The table gives effective hole mass and band gap for 16 crystals of space group R-3, calculated with PBE in GPAW.

```
crystal    hole mass (mₑ)  band gap (eV)
SnPbB2O6            1.927            3.2
Tl6TeO6             0.975            1.5
Li2NbSbO6           2.274            2.5
ZrZnB2O6            1.308            4.0
Li2NbAsO6           2.169            2.2
YScB2O6             1.657            4.5
WSO6                2.832            1.9
LuScB2O6            1.467            4.4
ZrHgB2O6            1.102            2.4
Sc2SnPbO6           5.931            3.1
CaCdC2O6            2.141            3.4
Tl6WO6              0.606            1.6
Na2MoSnO6           3.047            2.2
AlGaS3              0.635            1.3
La2CrAlO6           2.761            1.8
MgZrB2O6            2.248            4.2
```

Knowing the band gap of a crystal here says little about its effective hole mass.

Band gaps calculated with PBE are usually smaller than measured ones. These calculations do not show whether all of these crystals can be made, and some exist only on paper.